Antimony-doped crystals that contain sulfur: computed change in volume per atom and distance to the site's neighbours

This table lists the change in volume per atom and distance to the site's neighbours of 10 antimony-doped crystals that contain sulfur. All values were calculated with LDA in VASP 6.6.1.

| crystal | crystal structure | defect | change in volume (%) | mean distance to neighbours (Å) |
|---|---|---|---|---|
| WMoS4 | P-6m2 | Sb-doped, cell of 24 atoms | 3.44 | 2.51 |
| ZnS | R3m | Sb-doped, cell of 24 atoms | 3.12 | 2.51 |
| BeCdSeS | R3m | Sb-doped, cell of 28 atoms | 2.40 | 2.32 |
| Mg4Se3S | R3m | Sb-doped, cell of 32 atoms | 1.71 | 2.72 |
| ZnCd3S4 | P3m1 | Sb-doped, −2.4% biaxial strain in the (0001) plane, cell of 32 atoms | 1.41 | 2.69 |
| ZrHfS4 | P-3m1 | Sb-doped, cell of 24 atoms | 1.28 | 2.57 |
| ZnCdSeS | P3m1 | Sb-doped, −1.5% biaxial strain in the (0001) plane, cell of 36 atoms | 1.08 | 2.62 |
| Mg6SeS5 | P3m1 | Sb-doped, cell of 48 atoms | 1.01 | 2.71 |
| Sn2SeS3 | P3m1 | Sb-doped, cell of 24 atoms | 0.89 | 2.92 |
| TaPbS2 | P6_3/mmc | Sb-doped, cell of 32 atoms | -0.37 | 2.82 |

Sb-doped WMoS4 has the largest change in volume per atom in the table, at 3.44 %. Sb-doped TaPbS2 has the smallest change in volume per atom, at -0.37 %. In most cases a larger change in volume per atom goes with a smaller distance to the site's neighbours. The tendency does not always hold. For Sb-doped Mg4Se3S the change in volume per atom is 1.71 %, for Sb-doped ZnCdSeS it is 1.08 %. The distance to the site's neighbours of Sb-doped Mg4Se3S is 2.72 Å, which is larger than the 2.62 Å of Sb-doped ZnCdSeS.